**Selected crystals that contain tin: calculated density and mean nearest-neighbour distance**

Values of density and mean nearest-neighbour distance are given for 13 crystals that contain tin. They were obtained from rSCAN calculations run in VASP. Unlike the other columns, the mean atomic mass requires no calculation beyond the formula.

```
crystal      structure  mean atomic mass (u)  density (g/cm³)  mean nearest-neighbour distance (Å)
Si6SnC           P-42m                  37.4             3.32                               2.1665
Ca2ZrSnO6        Fm-3m                  38.6             4.79                               2.1896
SrSnO3          I4/mcm                  50.9             6.37                               2.1613
Hf2SnO6           Immm                  63.5             9.86                               2.1742
SiGe5Sn4           R3m                  86.6             5.23                               2.5751
Sn2SeS          P4/mmm                  87.1             5.60                               2.9554
GeSn       zinc blende                  95.7             5.50                               2.6567
SnSe         rock salt                  98.8             6.04                               3.0066
SnTe         rock salt                 123.2             6.32                               3.1868
CuAgSnBi          P3m1                 124.8             9.23                               2.7125
PtSn4             Ccce                 134.0             9.32                               2.7987
CuAu3Sn4         P-3m1                 141.2            10.76                               2.7299
LaSnPb2         P4/mmm                 168.0             9.49                               3.4640
```

The mean nearest-neighbour distance is largest for LaSnPb2 and smallest for SrSnO3, at 3.4640 Å and 2.1613 Å respectively. Crystals with a higher mean atomic mass tend to have a larger mean nearest-neighbour distance. A deviation: CuAgSnBi has mean atomic mass 124.8 u and mean nearest-neighbour distance 2.7125 Å, while Sn2SeS has mean atomic mass 87.1 u and mean nearest-neighbour distance 2.9554 Å. Although the mean atomic mass of CuAgSnBi is higher, its mean nearest-neighbour distance is smaller.